The table reports band gaps for 6 crystals that contain magnesium. These values were not measured but calculated, with RPBE+D3 in GPAW. Prior to these calculations, the structures were relaxed with PBE. Unlike the other quantities, the mean atomic mass was not calculated but derived from the formula.

| crystal | structure | mean atomic mass (u) | band gap (eV) |
|---|---|---|---|
| MgZnSe2 | P6_3mc | 61.9 | 1.724 |
| MgHgTeSe | Pmm2 | 107.9 | 0.571 |
| Mg2SiGeO6 | R3 | 24.5 | 3.431 |
| MgS | wurtzite | 28.2 | 3.450 |
| MgCdSe2 | P6_3mc | 73.7 | 1.464 |
| MgZnSe2 | P3m1 | 61.9 | 1.720 |

Crystals with a larger band gap tend to have a lower mean atomic mass. One deviation is seen for MgS compared with Mg2SiGeO6: the band gap is larger for MgS (3.450 eV) than for Mg2SiGeO6 (3.431 eV), whereas the mean atomic mass of MgS (28.2 u) is higher than that of Mg2SiGeO6 (24.5 u).